Minimum direct gaps in a set of crystals that contain tin

Using SCAN+rVV10 in VASP, the minimum direct gaps were calculated for 8 crystals that contain tin, and these values make up the table below. These calculations start from crystal structures which had been relaxed with r2SCAN beforehand. The column for mean atomic mass follows from the formula alone and is therefore not a calculated result.

<table>
<tr><th>crystal</th><th>structure</th><th>mean atomic mass (u)</th><th>minimum direct gap (eV)</th></tr>
<tr><td>MgSn2Pb3Te6</td><td>C2/m</td><td>137</td><td>0.67</td></tr>
<tr><td>CdSn5Se6</td><td>C2/m</td><td>98</td><td>0.30</td></tr>
<tr><td>BeAg2SnSe4</td><td>I-4</td><td>82</td><td>0.73</td></tr>
<tr><td>Sn3PbO8</td><td>Immm</td><td>58</td><td>0.70</td></tr>
<tr><td>HfSn3O8</td><td>C222</td><td>55</td><td>3.11</td></tr>
<tr><td>SnO2</td><td>Pbca</td><td>50</td><td>1.92</td></tr>
<tr><td>Zn2SiSnO6</td><td>R3</td><td>37</td><td>2.77</td></tr>
<tr><td>SnSiO4</td><td>P312</td><td>35</td><td>2.52</td></tr>
</table>

In most cases, the crystals with a larger minimum direct gap are the ones whose mean atomic mass is lower, so the two properties tend to change in opposite directions. When HfSn3O8 and SnSiO4 are compared, the tendency is reversed: HfSn3O8 has the larger minimum direct gap, 3.11 eV against 2.52 eV, yet its mean atomic mass is higher, 55 u against 35 u.

A mean minimum direct gap of 2.20 eV is found for the 5 crystals that contain oxygen, against 0.57 eV for all the others. The two ends of the range of minimum direct gap are HfSn3O8, with the largest minimum direct gap of 3.11 eV, and CdSn5Se6, with the smallest minimum direct gap of 0.30 eV.